Listed below are 12 crystals of space group P3m1 with their formation energy, density and volume per atom, as computed with SevenNet-l3i5 in SevenNet.

| crystal | formation energy (eV/atom) | density (g/cm³) | volume per atom (Å³) |
|---|---|---|---|
| Mg2CdO3 | −2.026 | 4.2 | 13.81 |
| ZnBeO2 | −1.938 | 4.6 | 9.64 |
| AlBN2 | −0.941 | 3.3 | 8.35 |
| ZrTi2Mo3N6 | −0.917 | 7.4 | 10.47 |
| Zn2CdHg3O6 | −0.675 | 8.1 | 16.11 |
| Ni3PtSiGe | −0.418 | 10.0 | 13.09 |
| GaCuSe2 | −0.416 | 5.3 | 22.92 |
| NiCuSeS | −0.189 | 5.5 | 17.50 |
| InNiCu | −0.017 | 8.9 | 14.69 |
| CoCuRhIr | 0.011 | 13.2 | 13.09 |
| ZnPbPN | 0.332 | 6.8 | 19.50 |
| Ge2Pb5C3 | 1.049 | 8.4 | 24.04 |

The formation energy and the volume per atom tend to increase together across the table. CoCuRhIr and Zn2CdHg3O6 are one exception. CoCuRhIr has the higher formation energy of the two, 0.011 eV/atom compared with −0.675 eV/atom, while its volume per atom, 13.09 Å³, is smaller than that of Zn2CdHg3O6, 16.11 Å³. ZrTi2Mo3N6 and Mg2CdO3 also run counter to the tendency. Although ZrTi2Mo3N6 has the higher formation energy, at −0.917 eV/atom compared with −2.026 eV/atom, its volume per atom of 10.47 Å³ is smaller than the 13.81 Å³ of Mg2CdO3.